Calculations with PBEsol+SOC in VASP 6.6.1 supplied the maximum atomic orbital moment and maximum atomic spin moment shown here for 10 point defects in crystals that contain oxygen. Prior to these calculations, HSE06 was used to relax the structures.

```
crystal   crystal structure                                       defect  max. orbital moment of an atom (μB)  max. spin moment of an atom (μB)
SiO2                  I-42d                   Fe-doped, cell of 24 atoms                                0.024                               3.0
ZnAl2O4              spinel                   Co-doped, cell of 28 atoms                                0.169                               2.5
Si2N2O               Cmc2_1  middle pair of Nb dopants, cell of 40 atoms                                0.026                               0.7
V2O5                   C2/c                                        10% N                                0.001                               0.6
PdN2O6                    –           N vacancy, sheet, cell of 35 atoms                                0.005                               0.3
Al2O3                  R-3c                   Fe-doped, cell of 40 atoms                                0.018                               4.0
Al4Bi2O9               Pbam                   Ti-doped, cell of 30 atoms                                0.043                               0.7
Li3PO4               Pmn2_1                   Br-doped, cell of 32 atoms                                0.005                               0.3
Lu2Si2O7           P4_12_12                 Si vacancy, cell of 43 atoms                                0.007                               0.7
YGaO3                P6_3cm                    P-doped, cell of 30 atoms                                0.001                               0.2
```

At 4.0 μB, the maximum atomic spin moment of Fe-doped Al2O3 is the largest listed. P-doped YGaO3 sits at the other end with 0.2 μB. Maximum atomic spin moment and maximum atomic orbital moment tend to rise together here: where the maximum atomic spin moment is larger, the maximum atomic orbital moment is usually larger too. For Fe-doped Al2O3 (maximum atomic spin moment 4.0 μB, maximum atomic orbital moment 0.018 μB) and Ti-doped Al4Bi2O9 (maximum atomic spin moment 0.7 μB, maximum atomic orbital moment 0.043 μB), the tendency fails: the larger maximum atomic spin moment belongs to Fe-doped Al2O3, yet its maximum atomic orbital moment is smaller. Splitting the table, the 3 crystals that contain aluminium average 2.4 μB in maximum atomic spin moment, while the others average 0.8 μB.